## Calculated formation energy and minimum direct gap of crystals that contain magnesium

Here we collect 10 crystals that contain magnesium together with their formation energy and minimum direct gap. Every value was calculated with PBE, using the unnamed code. It should be remembered that not all of these crystals are known to be makeable. Calculations of this kind cannot settle that, and some exist only on paper.

| crystal | formation energy (eV/atom) | minimum direct gap (eV) |
|---|---|---|
| MgSe (wurtzite) | -1.260 | 2.56 |
| MgSnO3 (C2/m) | -1.999 | 2.16 |
| MgZnO2 (P-4m2) | -2.011 | 1.91 |
| MgZnSeS (P3m1) | -0.999 | 1.66 |
| Mg4HgO5 (R-3m) | -2.119 | 1.30 |
| MgCdSe2 (R3m) | -0.939 | 1.26 |
| Mg2Zn2Te3Se (R3m) | -0.750 | 1.23 |
| MgZn5O6 (P3m1) | -1.621 | 0.99 |
| MgZnCd2S4 (Pmmm) | -0.706 | 0.39 |
| MgHgTeSe (P3m1) | -0.625 | 0.25 |

On the whole, the formation energy is lower where the minimum direct gap is larger, although this is a tendency and not a strict rule. One exception: MgSe has a larger minimum direct gap than Mg4HgO5 (2.56 eV against 1.30 eV), while its formation energy is higher (-1.260 eV/atom against -2.119 eV/atom). The same kind of exception appears with MgZnSeS and MgZn5O6. Here MgZnSeS is the one with the larger minimum direct gap, 1.66 eV as opposed to 0.99 eV, yet the formation energy of MgZnSeS, -0.999 eV/atom, is higher than the -1.621 eV/atom found for MgZn5O6. The minimum direct gap is largest for MgSe, at 2.56 eV, and smallest for MgHgTeSe, at 0.25 eV.